We calculate the defect formation energy and maximum shift of a host atom of 17 point defects in crystals that contain scandium with PBEsol, using VASP 6.6.1, and collect the results in the table below.

```
crystal,crystal structure,defect,defect formation energy (eV),max. shift of a host atom (Å)
YScInN3,P3m1,"N interstitial, cell of 25 atoms",2.7,0.586
Sc2AlIn2N5,R3m,"Al-on-In antisite (site 1 of 2), cell of 40 atoms",-2.3,0.140
ScAlN2,P3m1,"Cu interstitial, cell of 37 atoms",3.9,0.212
YSc2In2N5,R3m,"Sc-on-In antisite (site 1 of 2), cell of 30 atoms",-4.1,0.067
ScAl2GaN4,Pm,"N vacancy (next to 3 Al and 1 Ga), cell of 31 atoms",5.2,0.200
Sc5InN6,C2/m,"N vacancy (next to 2 In and 4 Sc), cell of 35 atoms",2.3,0.130
ScNiSb,half-Heusler,"Sb interstitial, cell of 25 atoms",5.2,0.216
Sc2InN3,Immm,"Sc-on-In antisite, +2.4% biaxial strain in the (001) plane, cell of 30 atoms",-4.5,0.096
Y2Sc2AlN5,R3m,"Y vacancy (site 2 of 2), cell of 29 atoms",8.2,0.169
LuScTa2O8,P2,"Lu-on-Ta antisite (site 1 of 2), cell of 24 atoms",3.9,0.233
Y2Sc3InN6,Cm,"In interstitial, cell of 25 atoms",9.9,2.640
Sc2AlIn3N6,Pm,"N vacancy (next to 2 Al, 3 In and 1 Sc), cell of 23 atoms",2.5,0.179
ScN,rock salt,"N vacancy, cell of 53 atoms",-0.8,0.084
ScAlGa2O6,Cm,"Sc-on-Ga antisite (site 2 of 2), cell of 30 atoms",-3.9,0.171
Sc2AlInN4,Pmm2,"Al-on-In antisite, cell of 32 atoms",-3.0,0.141
Cs2ScCoBr6,P-3m1,"Cs interstitial, cell of 31 atoms",1.1,1.169
ScAuGe,P6_3mc,"Sc-on-Ge antisite, cell of 36 atoms",1.9,0.150
```

- Of all entries, the In interstitial in Y2Sc3InN6 shows the largest maximum shift of a host atom (2.640 Å) and the Sc-on-In antisite in YSc2In2N5 the smallest (0.067 Å).
- Sort the table by maximum shift of a host atom, and the defect formation energy mostly increases along with it.
- The tendency breaks for the Cs interstitial in Cs2ScCoBr6 and the Y vacancy in Y2Sc2AlN5. With 1.169 Å against 0.169 Å, the maximum shift of a host atom of the Cs interstitial in Cs2ScCoBr6 is larger, yet its defect formation energy (1.1 eV) is lower than that of the Y vacancy in Y2Sc2AlN5 (8.2 eV).
- The mean maximum shift of a host atom is 0.866 Å for the 4 crystals that contain yttrium and 0.240 Å for the rest.

The defects here are neutral, and the pure elements serve as the reference for the exchanged atoms.